### Oxygen vacancies: outward shift of the neighbours and defect formation energy

We calculate the outward shift of the neighbours and defect formation energy of 14 oxygen vacancies with PBEsol, using the unnamed code, and collect the results in the table below.

| crystal | crystal structure | defect | mean outward shift of neighbours (Å) | defect formation energy (eV) |
|---|---|---|---|---|
| Mg3Zn5O8 | P3m1 | O vacancy (site 7 of 8), cell of 47 atoms | -0.230 | 3.808 |
| Ti2ZnCdO6 | R3 | O vacancy (3-fold site), cell of 39 atoms | -0.075 | 4.690 |
| Mn2O3 | Ia-3 | O vacancy, cell of 39 atoms | -0.029 | 3.617 |
| Zr2HfTiO8 | C222 | O vacancy (next to 1 Hf and 2 Zr), cell of 35 atoms | -0.013 | 6.471 |
| TaGa2SbO8 | Cmmm | O vacancy (next to 1 Ga, 1 Sb and 1 Ta), cell of 23 atoms | -0.006 | 3.363 |
| W4S3O5 | – | O vacancy (site 3 of 4), sheet, cell of 35 atoms | -0.001 | 4.474 |
| Sr4AlMoO8 | Cmmm | O vacancy (next to 1 Mo), cell of 27 atoms | -0.001 | 5.870 |
| ZrTiPb2O6 | Pmm2 | O vacancy (next to 2 Zr), cell of 29 atoms | 0.024 | 5.149 |
| Ba2LaTaO6 | R-3 | O vacancy, cell of 39 atoms | 0.042 | 6.438 |
| LiTiO2 | R-3m | O vacancy, cell of 27 atoms | 0.046 | 5.831 |
| K3Ta2NbO9 | P4/mmm | O vacancy (site 1 of 4), cell of 29 atoms | 0.075 | 6.062 |
| ZrTi2Pb3O9 | Pmm2 | O vacancy (site 2 of 6), cell of 29 atoms | 0.083 | 5.036 |
| Zr2HfGeO8 | Pm | O vacancy (site 4 of 8), cell of 23 atoms | 0.117 | 3.554 |
| Nb2O5 | – | O vacancy (site 4 of 5), sheet, cell of 27 atoms | 0.371 | 5.073 |

In this table, outward shift of the neighbours and defect formation energy show no clear relation. At the top of the range for defect formation energy stands the O vacancy in Zr2HfTiO8 with 6.471 eV. At the bottom stands the O vacancy in TaGa2SbO8 with 3.363 eV. Defect energies on this page are for neutral defects, with atoms exchanged with the pure elements.